Distance to the site's neighbours and change in volume per atom of point defects in crystals that contain sulfur

Calculations with PET-OMat-S+D3(BJ), performed in UPET, provide the distance to the site's neighbours and change in volume per atom of the 13 point defects in crystals that contain sulfur gathered in the following table.

| crystal | crystal structure | defect | mean distance to neighbours (Å) | change in volume (%) |
|---|---|---|---|---|
| In2SeS | P-6m2 | N-doped, cell of 32 atoms | 2.153 | -2.21 |
| CuInS2 | I-42d | Co-doped, cell of 32 atoms | 2.258 | 0.07 |
| TiPb2S6 | P-3m1 | 4.17% N | 2.271 | -2.57 |
| AlGaS3 | R-3 | 25% Si | 2.371 | -1.24 |
| ZrTiSeS3 | P3m1 | P-doped, cell of 24 atoms | 2.458 | -1.15 |
| PtSnS4 | P-3m1 | As-doped, cell of 24 atoms | 2.497 | -1.21 |
| Mo4Se5S3 | Pm | 10% As | 2.564 | -0.72 |
| BeGeS3 | R3m | B-doped, cell of 35 atoms | 2.620 | 0.86 |
| Ga2SeS | P-6m2 | Bi-doped, cell of 32 atoms | 2.684 | 3.49 |
| ZrSnSe2S2 | P3m1 | As-doped, cell of 24 atoms | 2.688 | 0.62 |
| ZrHf2Se3S3 | P3m1 | Sb-doped, cell of 36 atoms | 2.926 | 0.07 |
| ZrHfS4 | P-3m1 | I-doped, cell of 24 atoms | 2.933 | 2.65 |
| Sn2SeS3 | P3m1 | 16.7% I | 3.089 | 5.69 |

The largest distance to the site's neighbours in the table belongs to Sn2SeS3 with 16.7% I (3.089 Å), and the smallest to N-doped In2SeS (2.153 Å). Crystals with a larger distance to the site's neighbours tend to have a larger change in volume per atom as well. An example of an exception is provided by As-doped PtSnS4 and Co-doped CuInS2. The distance to the site's neighbours is larger for As-doped PtSnS4 (2.497 Å) than for Co-doped CuInS2 (2.258 Å), but the change in volume per atom is smaller for As-doped PtSnS4, at -1.21 % against 0.07 %. Sb-doped ZrHf2Se3S3 and B-doped BeGeS3 form one more exception. The distance to the site's neighbours is larger for Sb-doped ZrHf2Se3S3 (2.926 Å) than for B-doped BeGeS3 (2.620 Å), whereas the change in volume per atom of Sb-doped ZrHf2Se3S3 is smaller, with 0.07 % against 0.86 % for B-doped BeGeS3. Averaged over the 4 crystals that contain zirconium, the distance to the site's neighbours is 2.751 Å, while the remaining crystals average 2.501 Å.